Listed below are maximum zone-centre phonon frequency without LO shift and density of 8 crystals that contain lanthanum. Every value was calculated with SevenNet-l3i5 using SevenNet 0.13.0.

```
crystal,"max. phonon at Γ, no LO shift (cm⁻¹)",density (g/cm³)
LaAlGa2S6 (P4/mmm),366.4,3.89
LaAs3O9 (C222_1),926.1,3.99
LaP (rock salt),149.2,5.12
RbLaTi2O6 (P4/mmm),689.5,5.54
La2MgTiO6 (P4/mmm),699.1,6.05
La2MnFeSi2 (P-4m2),361.2,6.21
La2CuSnO6 (R-3),563.6,6.92
LaTi2BiO6 (Cm),603.5,7.02
```

Here, knowing the maximum zone-centre phonon frequency without LO shift of a crystal says little about its density. A mean maximum zone-centre phonon frequency without LO shift of 696.4 cm⁻¹ belongs to the 5 crystals that contain oxygen. For the remaining crystals it is 292.3 cm⁻¹.